Please find below the elastic constant C33, volume per atom and elastic constant C12 of 8 crystals of space group R-3m that contain oxygen, which I calculated with SevenNet-l3i5 in SevenNet.

\begin{tabular}{lrrr}
\hline
crystal & C33 (GPa) & volume per atom (Å³) & C12 (GPa) \\
\hline
ZrNbO4 & 309.53 & 11.06 & 187 \\
Zr4TiO10 & 310.09 & 10.99 & 165 \\
AlAuO2 & 294.10 & 11.19 & 138 \\
TiSnO2 & 36.86 & 17.01 & 81 \\
AlGa3Ag4O8 & 401.41 & 12.25 & 78 \\
LiEuO2 & 165.43 & 16.58 & 50 \\
SrZnO2 & 191.28 & 19.49 & 31 \\
Na3LiO2 & 40.32 & 19.10 & 22 \\
\hline
\end{tabular}

- The volume per atom ranges from 10.99 Å³ for Zr4TiO10 to 19.49 Å³ for SrZnO2.
- Crystals with a larger volume per atom tend, on the whole, to have a lower elastic constant C12.
- This does not hold for ZrNbO4 and Zr4TiO10. The volume per atom of ZrNbO4 is larger, at 11.06 Å³ against 10.99 Å³, but its elastic constant C12 is higher, at 187 GPa against 165 GPa.